Mean nearest-neighbour distance and surface energy for a set of films with (100) faces

Listed here are 16 films with (100) faces with their mean nearest-neighbour distance and surface energy, calculated with MEAM in LAMMPS.

| crystal | crystal structure | film | mean nearest-neighbour distance (Å) | surface energy (J/m²) |
|---|---|---|---|---|
| Pd8Mo(100) | I4/mmm | 8.2 Å | 2.6684 | 1.8 |
| CaMg(100) | Cmmm | 5.9 Å | 3.3366 | 0.6 |
| Fe2CoNi(100) | Imm2 | 3.7 Å | 2.4135 | 2.2 |
| ZrAg(100) | P4/nmm | 3.4 Å | 2.7705 | 1.6 |
| Li2Mg(100) | Cmcm | 7.3 Å | 2.7785 | 0.5 |
| CoCu(100) | C2/m | 20.6 Å | 2.5071 | 1.5 |
| Ni2Pd(100) | Immm | 5.3 Å | 2.4733 | 1.8 |
| MnFeNi2(100) | I-4m2 | 7.0 Å | 2.4790 | 2.0 |
| FeCo(100) | Cmmm | 8.4 Å | 2.4082 | 2.5 |
| NiCu2(100) | Immm | 5.0 Å | 2.4368 | 1.5 |
| Ni5Pd(100) | C2/m | 3.8 Å | 2.4233 | 1.9 |
| Ni2Cu5(100) | C2/m | 4.1 Å | 2.4434 | 1.4 |
| Si3C(100) | Pmn2_1 | 5.0 Å | 2.0073 | 2.2 |
| Fe2Co(100) | Fmmm | 5.7 Å | 2.4166 | 2.4 |
| CoPd(100) | C2/m | 4.4 Å | 2.5172 | 1.8 |
| Co6Pd(100) | C2/m | 11.8 Å | 2.4629 | 2.3 |

In general, a larger mean nearest-neighbour distance goes with a lower surface energy, with some exceptions. The tendency does not hold for Pd8Mo(100) and Ni2Cu5(100). Although the mean nearest-neighbour distance of Pd8Mo(100) is larger (2.6684 Å against 2.4434 Å), its surface energy is higher (1.8 J/m² against 1.4 J/m²). MnFeNi2(100) and NiCu2(100) are also an exception. MnFeNi2(100) has the larger mean nearest-neighbour distance (2.4790 Å against 2.4368 Å), yet its surface energy is higher (2.0 J/m² against 1.5 J/m²). Of all entries, CaMg(100) has the largest mean nearest-neighbour distance (3.3366 Å). Si3C(100) has the smallest (2.0073 Å). Although FeCo(100) and Ni2Cu5(100) have similar mean nearest-neighbour distances, 2.4082 Å and 2.4434 Å, their surface energies of 2.5 J/m² and 1.4 J/m² are clearly different.